The table lists band gap and mean nearest-neighbour distance for 8 crystals of space group R-3m. All values were calculated with rSCAN in GPAW.

| crystal | band gap (eV) | mean nearest-neighbour distance (Å) |
|---|---|---|
| Sb | 0.00 | 2.9194 |
| KInS2 | 2.49 | 2.7837 |
| RuMo | 0.00 | 2.7406 |
| GaAs | 0.46 | 2.4557 |
| GaP | 1.02 | 2.2966 |
| ScAgF4 | 2.88 | 2.1440 |
| LiScF4 | 6.65 | 2.0968 |
| LaAlH6 | 2.90 | 1.8070 |

As a rule, where the mean nearest-neighbour distance is larger, the band gap is smaller. KInS2 and GaAs go against this. KInS2 has the larger mean nearest-neighbour distance (2.7837 Å against 2.4557 Å), yet its band gap is larger: 2.49 eV against 0.46 eV. Of all entries, Sb shows the largest mean nearest-neighbour distance (2.9194 Å) and LaAlH6 the smallest (1.8070 Å).